## A table of electron affinity and band gap for single layers

The table below lists electron affinity and band gap for 6 single layers. All values were calculated with HSE06 in VASP 6.6.1. The crystal structures were relaxed beforehand with PBE.

```
crystal  electron affinity (eV)  band gap (eV)
GaAgBr4                   4.471           2.64
GaAuBr4                   4.527           1.77
NiCl2                     4.017           4.18
Ti2SeS3                   5.551           1.31
GaCuBr4                   4.582           1.74
Zr3TiS8                   5.328           1.54
```

Each step up in the electron affinity is a step down in the band gap, for every crystal in the table. Among these crystals, Ti2SeS3 has the largest electron affinity (5.551 eV) and NiCl2 the smallest (4.017 eV).